The distance to the site's neighbours and change in volume per atom of point defects in crystals that contain arsenic

For 18 point defects in crystals that contain arsenic, the table gives the distance to the site's neighbours and change in volume per atom as calculated with PBEsol. The calculations were run in GPAW.

| crystal | crystal structure | defect | mean distance to neighbours (Å) | change in volume (%) |
|---|---|---|---|---|
| AlAs | wurtzite | 5.56% Ge | 2.52 | 0.416 |
| GaAs | zinc blende | 12.5% Ge | 2.51 | 1.829 |
| CdAs2 | I4_122 | 25% Ge, +1% biaxial strain in the (001) plane | 2.57 | −0.992 |
| Al2GaAs3 | P3m1 | 11.1% Si | 2.41 | −0.106 |
| AlGa2InAs4 | Pm | Pb-doped, cell of 32 atoms | 2.74 | 2.825 |
| NbAs2 | C2/m | 12.5% Si | 2.65 | −1.006 |
| TaAs2 | C2/m | 12.5% P | 2.66 | −1.364 |
| BaZnAsF | P4/nmm | 12.5% Al | 2.54 | 0.586 |
| Al3In2As5 | Imm2 | 10% Ge | 2.54 | 0.257 |
| GaIn2As3 | P3m1 | 16.7% Ge | 2.52 | 0.219 |
| Al5GaAs6 | P3m1 | 4.17% Si | 2.43 | −0.049 |
| Ga3AlAs4 | Cm | 25% Se | 2.54 | 2.562 |
| AlIn2Sb2As | P3m1 | 25% Cd | 2.68 | −0.820 |
| In2AsP | P3m1 | Se-doped, cell of 36 atoms | 2.74 | 1.514 |
| AlBAs2 | Cm | Hg-doped, cell of 32 atoms | 2.59 | 3.430 |
| MgSiAs2 | I-42d | Ga-doped, cell of 32 atoms | 2.45 | 0.756 |
| AlInBiAs | R3m | 25% Se | 2.67 | −1.829 |
| GaInAs2 | R3m | Si-doped, cell of 28 atoms | 2.50 | −0.350 |

For these crystals, the change in volume per atom does not follow the distance to the site's neighbours in any clear way.